# Change in volume per atom, maximum gap near the Fermi level and distance to the site's neighbours of zinc-doped crystals

This table covers 11 zinc-doped crystals. For each crystal it gives the change in volume per atom, maximum gap near the Fermi level and distance to the site's neighbours. The values come from calculations with PBE in VASP.

| crystal | crystal structure | defect | change in volume (%) | max. gap near the Fermi level (eV) | mean distance to neighbours (Å) |
|---|---|---|---|---|---|
| Ca2WMoO8 | I-4 | Zn-doped, cell of 24 atoms | -1.82 | 3.1 | 2.49 |
| AlAs | wurtzite | Zn-doped, cell of 36 atoms | -0.06 | 1.6 | 2.48 |
| Al4As3P | P-43m | Zn-doped, cell of 32 atoms | -0.08 | 1.3 | 2.46 |
| AlGa3As3P | Cm | Zn-doped, cell of 32 atoms | -0.20 | 0.6 | 2.43 |
| AlP | zinc blende | Zn-doped, cell of 54 atoms | -0.04 | 1.5 | 2.39 |
| GaP | wurtzite | Zn-doped, +0.75% biaxial strain in the (0001) plane, cell of 36 atoms | -0.06 | 1.1 | 2.38 |
| GaAlP2 | Cm | Zn-doped, cell of 24 atoms | -0.26 | 1.5 | 2.38 |
| GaBP2 | R3m | Zn-doped, +1% biaxial strain in the (0001) plane, cell of 28 atoms | 0.44 | 0.6 | 2.29 |
| Mg4GeSnO8 | P3m1 | Zn-doped, cell of 28 atoms | 0.36 | 2.2 | 2.26 |
| ScGaInN3 | P3m1 | Zn-doped, cell of 24 atoms | 0.41 | 1.1 | 2.11 |
| Mg2Sn3O8 | P6_3mc | Zn-doped, cell of 26 atoms | 0.10 | 1.8 | 2.06 |

- As a rule, a larger distance to the site's neighbours goes with a smaller change in volume per atom in this table.
- The tendency does not hold for Zn-doped AlAs and Zn-doped GaAlP2. The distance to the site's neighbours of Zn-doped AlAs is 2.48 Å, that of Zn-doped GaAlP2 is 2.38 Å. The change in volume per atom of Zn-doped AlAs is -0.06 %, that of Zn-doped GaAlP2 is -0.26 %, so it is larger for Zn-doped AlAs.
- Zn-doped GaBP2 and Zn-doped Mg2Sn3O8 are another exception. Zn-doped GaBP2 has the larger distance to the site's neighbours, with 2.29 Å against 2.06 Å. Yet its change in volume per atom of 0.44 % is larger than that of Zn-doped Mg2Sn3O8, which is 0.10 %.
- Group the crystals by whether they contain aluminium. There are 5 that do, with a mean distance to the site's neighbours of 2.43 Å. The others have a mean distance to the site's neighbours of 2.27 Å.
- Zn-doped Ca2WMoO8 (2.49 Å) and Zn-doped AlAs (2.48 Å) are close in distance to the site's neighbours. In change in volume per atom they are far apart, at -1.82 % and -0.06 %.